Calculated with CHGNet 0.3.0+D3(BJ) in the chgnet package: surface energy and mean nearest-neighbour distance for 8 films with (110) faces.

```
crystal	crystal structure	film	surface energy (J/m²)	mean nearest-neighbour distance (Å)
LiAgTe(110)	half-Heusler	9.2 Å	0.4	2.7647
AlSb(110)	zinc blende	8.7 Å	0.5	2.6194
ZnSe(110)	zinc blende	4.0 Å	0.4	2.3940
MgSiAs2(110)	I-42d	8.4 Å	0.7	2.3807
GaP(110)	zinc blende	9.6 Å	0.7	2.3357
BeSe(110)	zinc blende	3.6 Å	0.7	2.1033
TaBiO4(110)	I4_1/amd	10.6 Å	0.8	1.9325
Sc2Si2O7(110)	C2/m	15.1 Å	0.9	1.7139
```

On the whole, mean nearest-neighbour distance runs against surface energy: the higher the surface energy, the smaller the mean nearest-neighbour distance, with exceptions. AlSb(110) and ZnSe(110) go against this: AlSb(110) has the higher surface energy (0.5 J/m² against 0.4 J/m²) but the larger mean nearest-neighbour distance (2.6194 Å against 2.3940 Å). The largest mean nearest-neighbour distance belongs to LiAgTe(110) (2.7647 Å), the smallest mean nearest-neighbour distance to Sc2Si2O7(110) (1.7139 Å).